This page collects density and volume per atom for 11 crystals of space group Pm. All values come from PBEsol calculations in CP2K.

```
crystal	density (g/cm³)	volume per atom (Å³)
ScAl2GaN4	3.991	11.7
Ti2NiPdSi4	5.417	14.3
Zr2Ni2Si3Ge	6.225	15.2
La3YO6	6.416	15.6
Ti4Ni3PtSi4	7.008	13.3
CoNi2IrSi4	7.988	12.5
Ni2PtRuSi4	8.302	13.1
NiPdPt2Si4	9.787	14.2
Pd2Pt2Si3Ge	10.335	15.3
Ta4NbCr3C4	11.660	12.1
AlW2Mo3	12.300	15.4
```

La3YO6 shows the largest volume per atom in the table, at 15.6 Å³, while ScAl2GaN4 has the smallest, at 11.7 Å³. We find no clear link between density and volume per atom in these data. We get the density by dividing the mean atomic mass by the volume per atom. If the mass is in u and the volume in Å³, a factor of 1.6605 converts the result to g/cm³.